**Results for crystals that contain platinum: Fermi velocity and density of states near the Fermi level**

Listed below are the Fermi velocity and density of states near the Fermi level of 13 crystals that contain platinum, as calculated with LDA in Elk. Before these calculations, all structures were relaxed with PBEsol. No calculation is involved in the mean atomic mass. It is fixed by the formula.

| crystal | mean Fermi velocity (×10⁵ m/s) | DOS within 0.2 eV of the Fermi level (states/eV per atom) | mean atomic mass (u) |
|---|---|---|---|
| LiAl2Pt (Heusler) | 10.03 | 0.24 | 64.00 |
| Li2AlPt (F-43m) | 8.64 | 0.34 | 58.99 |
| Al2Pt (CdI2 type) | 7.06 | 0.35 | 83.01 |
| LiPt (CsCl type) | 9.96 | 0.35 | 101.01 |
| AgPt (WC type) | 8.69 | 0.39 | 151.48 |
| Al2Pt (antifluorite) | 9.88 | 0.39 | 83.01 |
| PtBi (NiAs type) | 9.00 | 0.46 | 202.03 |
| LaPt2Si (R-3m) | 6.13 | 0.46 | 139.29 |
| PtPb (NiAs type) | 7.80 | 0.49 | 201.14 |
| TiPtSi2 (Pmmm) | 4.43 | 0.55 | 74.78 |
| LiLu2Pt (Heusler) | 3.12 | 0.70 | 137.99 |
| ZnPt3 (Cu3Au type) | 4.49 | 0.85 | 162.66 |
| PdPt3 (Cmmm) | 3.32 | 1.81 | 172.91 |

The Fermi velocity is highest for LiAl2Pt (10.03 ×10⁵ m/s) and lowest for LiLu2Pt (3.12 ×10⁵ m/s). In most cases, the crystal with the higher density of states near the Fermi level has the lower Fermi velocity.

PtBi and Al2Pt (CdI2 type) go against this tendency. With a density of states near the Fermi level of 0.46 states/eV per atom, PtBi is above Al2Pt (CdI2 type) (0.35 states/eV per atom), while the Fermi velocity of PtBi, 9.00 ×10⁵ m/s, is higher than that of Al2Pt (CdI2 type), 7.06 ×10⁵ m/s. Al2Pt (antifluorite) and Li2AlPt form a further exception: Al2Pt (antifluorite) has the higher density of states near the Fermi level of the two (0.39 states/eV per atom against 0.34 states/eV per atom), but its Fermi velocity is higher than that of Li2AlPt (9.88 ×10⁵ m/s against 8.64 ×10⁵ m/s). Averaged over the 4 crystals that contain aluminium, the Fermi velocity is 8.90 ×10⁵ m/s. For the remaining crystals the mean is 6.33 ×10⁵ m/s.